The table lists the mean nearest-neighbour distance and lattice parameter b of 9 crystals of space group P2/m that contain nitrogen. All values were calculated with PBEsol in Quantum ESPRESSO.

| crystal | mean nearest-neighbour distance (Å) | b (Å) |
|---|---|---|
| Nb2PNO | 2.1622 | 2.8215 |
| Ta2W2CN | 2.1243 | 3.0529 |
| ScAlGaInN4 | 2.1331 | 3.0849 |
| GaAlN2 | 1.7363 | 3.1094 |
| Hf3Mo3CN5 | 2.1420 | 3.1228 |
| Zr6HfTiN8 | 2.2349 | 3.1844 |
| YSc5N6 | 2.2368 | 3.2077 |
| Y3Sc2InN6 | 2.3183 | 3.3329 |
| La4H2N3F | 2.4329 | 3.9591 |

Of all crystals listed, La4H2N3F has the largest mean nearest-neighbour distance (2.4329 Å). GaAlN2 has the smallest mean nearest-neighbour distance (1.7363 Å). Crystals with a larger lattice parameter b tend to have a larger mean nearest-neighbour distance. The trend is not strict. Compare GaAlN2 with Nb2PNO. The lattice parameter b is 3.1094 Å for GaAlN2 and 2.8215 Å for Nb2PNO. The mean nearest-neighbour distance, however, is 1.7363 Å for GaAlN2 and 2.1622 Å for Nb2PNO, so that of GaAlN2 is smaller. In lattice parameter b, GaAlN2 and Hf3Mo3CN5 are almost the same, with 3.1094 Å and 3.1228 Å. In mean nearest-neighbour distance, they differ markedly, with 1.7363 Å and 2.1420 Å.